Formation energies of crystals of space group P-6m2 that contain nitrogen

We calculated formation energies for 12 crystals of space group P-6m2 that contain nitrogen with PBEsol, using GPAW 26.7.0, and put the results in the table below. The mean atomic mass is fixed by the formula alone and isn't an output of the calculations.

| crystal | formation energy (eV/atom) | mean atomic mass (u) |
|---|---|---|
| Zr5HfN6 | -1.9095 | 60 |
| Cr2Mo2CN3 | -0.5249 | 44 |
| HfMo5N6 | -0.5634 | 62 |
| ScNbI2N2 | -0.6098 | 70 |
| HfAlRu3N3 | -0.2692 | 69 |
| Nb3CN2 | -1.0181 | 53 |
| WMoN2 | -0.4237 | 77 |
| Sc2CrN2O2 | -1.9365 | 29 |
| Sc2MoN2O2 | -1.8476 | 35 |
| Nb2AlN3 | -1.1755 | 42 |
| TiNbN2 | -1.5877 | 42 |
| Sc2WN2O2 | -1.8240 | 48 |

The range of formation energy runs from -1.9365 eV/atom for Sc2CrN2O2 up to -0.2692 eV/atom for HfAlRu3N3. In most cases, a crystal with a higher mean atomic mass also has a higher formation energy. It doesn't hold for Zr5HfN6 compared with Nb2AlN3. Its mean atomic mass is higher (60 u against 42 u), yet its formation energy, at -1.9095 eV/atom, is lower than that of Nb2AlN3, at -1.1755 eV/atom. Averaged over the 3 crystals that contain oxygen, formation energy comes to -1.8694 eV/atom. For all the others it's -0.8980 eV/atom. Look at Sc2CrN2O2 -1.9365 eV/atom, Sc2MoN2O2 -1.8476 eV/atom, Sc2WN2O2 -1.8240 eV/atom. Only one element changes, going down the group, and formation energy goes up steadily.